Computed Young's modulus, elastic constant C13 and formation energy for crystals of four elements

Below are 7 crystals of four elements with their Young's modulus, elastic constant C13 and formation energy. All values were calculated with PET-OMAD-S in UPET 0.3.1.

```json
[
  {"crystal": "KNaPdH4", "structure": "I-4m2", "Young's modulus (GPa)": 22.4, "C13 (GPa)": 8, "formation energy (eV/atom)": -0.2684},
  {"crystal": "ScGaAsP", "structure": "R3m", "Young's modulus (GPa)": 26.7, "C13 (GPa)": 49, "formation energy (eV/atom)": -0.5748},
  {"crystal": "Cd5Te2Se2S", "structure": "R3m", "Young's modulus (GPa)": 40.4, "C13 (GPa)": 32, "formation energy (eV/atom)": -0.4768},
  {"crystal": "Al3SbAsP", "structure": "P3m1", "Young's modulus (GPa)": 83.7, "C13 (GPa)": 35, "formation energy (eV/atom)": -0.3229},
  {"crystal": "Cd2SiGeP4", "structure": "I-4", "Young's modulus (GPa)": 92.5, "C13 (GPa)": 60, "formation energy (eV/atom)": -0.1523},
  {"crystal": "Al2GaPN2", "structure": "P3m1", "Young's modulus (GPa)": 166.5, "C13 (GPa)": 72, "formation energy (eV/atom)": -0.6398},
  {"crystal": "HfVCN", "structure": "R3m", "Young's modulus (GPa)": 415.2, "C13 (GPa)": 164, "formation energy (eV/atom)": -1.1387}
]
```

HfVCN has the highest elastic constant C13 in the table, at 164 GPa, and KNaPdH4 the lowest, at 8 GPa. The table suggests that the Young's modulus tends to be higher in crystals whose elastic constant C13 is higher, at least as a rule. There are exceptions, such as ScGaAsP compared with Cd5Te2Se2S. The elastic constant C13 is higher for ScGaAsP, at 49 GPa rather than 32 GPa, and yet the Young's modulus is lower, at 26.7 GPa rather than 40.4 GPa.